## Volume per atom and net spin moment per atom for a set of crystals that contain hafnium

Below are 8 crystals that contain hafnium. Their volume per atom and net spin moment per atom were calculated using PBE as implemented in VASP. The mean atomic mass column is derived from the formula and is not a result of the runs.

| crystal | volume per atom (Å³) | mean atomic mass (u) | net moment per atom (μB) |
|---|---|---|---|
| HfTi2TaO8 (P-4m2) | 10.61 | 48.60 | 0.1 |
| Hf3CrCo5Ni3 (R3m) | 13.16 | 88.18 | 0.5 |
| HfTa2Mn2Ga6 (Pmmn) | 15.68 | 97.15 | 0.4 |
| Hf3V2In4Ru2 (Pbam) | 18.83 | 118.07 | 0.0 |
| Ba2HfVO6 (P4/mmm) | 13.76 | 60.01 | 0.1 |
| Hf3FeNi6 (P-1) | 13.52 | 94.35 | 0.1 |
| HfTiTaNbO8 (P-1) | 11.98 | 52.35 | 0.2 |
| Hf4Co4Ge7 (I4/mmm) | 15.13 | 97.21 | 0.0 |

On the whole, the volume per atom is larger where the mean atomic mass is higher. One exception is Hf3CrCo5Ni3, whose mean atomic mass of 88.18 u is higher than the 60.01 u of Ba2HfVO6, whilst its volume per atom, 13.16 Å³, is smaller than 13.76 Å³. The volume per atom ranges from 10.61 Å³ for HfTi2TaO8 to 18.83 Å³ for Hf3V2In4Ru2.